# Computed surface energy and work function for a set of films with (110) faces

The table below collects the surface energy and work function for 9 films with (110) faces. Every value comes from a PBE calculation carried out in SIESTA 5.4.2.

```
crystal      crystal structure    film  surface energy (J/m²)  work function (eV)
Na2SeO(110)             P4/mmm   8.2 Å                  0.520               3.744
CdCu2(110)              I4/mmm  10.9 Å                  1.241               4.243
Al3Rh(110)              P4/mmm   8.1 Å                  1.548               4.303
TiAl(110)               P4/mmm   4.0 Å                  1.785               3.517
NiCu3(110)                Pmmm   8.3 Å                  1.841               4.744
VNiSi(110)        half-Heusler   9.7 Å                  2.106               4.407
Ta(110)                    bcc   9.3 Å                  2.539               4.306
VCoSi(110)        half-Heusler   9.6 Å                  2.815               4.159
WMo6(110)                 C2/m   8.7 Å                  3.184               3.918
```

The work functions do not follow the surface energies in any clear way across this set.